Table of minimum direct gaps for 15 crystals of two elements. The calculations were done in VASP 6.6.1 with MGGAC. All geometries had been relaxed with HSE06 before this step. Mean atomic mass is worked out from the formula, not computed in the runs.

```
crystal    structure  minimum direct gap (eV)  mean atomic mass (u)
SrN6            Fddd                     4.53                    25
SiC           P6_3mc                     4.15                    20
GeS2           I-42d                     3.74                    46
Nb2O5           C2/m                     3.60                    38
TiO2            Pnma                     3.31                    27
ZnS           P6_3mc                     3.27                    49
SiGe     zinc blende                     3.21                    50
Ga2S3             Cc                     2.97                    47
SnO2          rutile                     2.40                    50
WO3             Pbcn                     2.05                    58
HgSe          P3_221                     1.99                   140
InP      zinc blende                     1.78                    73
Cu3As      ReO3 type                     1.01                    66
Cu3N       ReO3 type                     0.87                    51
PbS        rock salt                     0.76                   120
```

In most cases the crystal with the larger minimum direct gap has the lower mean atomic mass. HgSe and Cu3N don't fit this. The minimum direct gap of HgSe is larger (1.99 eV vs. 0.87 eV), but its mean atomic mass of 140 u is higher than the 51 u of Cu3N. The minimum direct gap of SrN6 is largest in the table at 4.53 eV, while that of PbS is smallest at 0.76 eV.